Shear modulus and minimum optical phonon frequency of crystals of space group Pmm2

The table lists 13 crystals of space group Pmm2 with their shear modulus and minimum optical phonon frequency. We calculate all values with EAM in LAMMPS 22 Jul 2025.

| crystal | shear modulus (GPa) | min. optical phonon at Γ (cm⁻¹) |
|---|---|---|
| ZrPd6Mo | 28 | 59 |
| Ag7Pd | 33 | 50 |
| Cu2AgAu | 33 | 63 |
| NiAg3 | 36 | 77 |
| Ag2AuPd | 38 | 64 |
| Fe4Co3Ni | 39 | 75 |
| AgAuPd2 | 40 | 67 |
| Fe3NiPdPt | 46 | 58 |
| Fe2CoNi3Pd2 | 52 | 116 |
| Co3NiPdPt | 57 | 66 |
| FeCo7 | 60 | 78 |
| Fe3CoNi7Pd | 61 | 96 |
| FeNi6Pt | 65 | 96 |

Ag7Pd shows the lowest minimum optical phonon frequency, 50 cm⁻¹. Fe2CoNi3Pd2 shows the highest, 116 cm⁻¹. Crystals with a higher minimum optical phonon frequency mostly have a higher shear modulus as well. Fe3NiPdPt has a minimum optical phonon frequency of 58 cm⁻¹ and a shear modulus of 46 GPa. NiAg3 has a higher minimum optical phonon frequency, 77 cm⁻¹. Its shear modulus, 36 GPa, is nonetheless lower. This pair goes against the trend. Another exception comes from Fe4Co3Ni and Co3NiPdPt. The minimum optical phonon frequency of Fe4Co3Ni is 75 cm⁻¹, and that of Co3NiPdPt is 66 cm⁻¹. So Fe4Co3Ni has the higher minimum optical phonon frequency. Still, its shear modulus of 39 GPa is lower than the 57 GPa of Co3NiPdPt. NiAg3 and FeCo7 match closely in minimum optical phonon frequency, at 77 cm⁻¹ and 78 cm⁻¹. In shear modulus they differ clearly, with 36 GPa and 60 GPa. Group the crystals. Those that contain iron (6 of them) average 86 cm⁻¹ in minimum optical phonon frequency. The remaining ones average 64 cm⁻¹.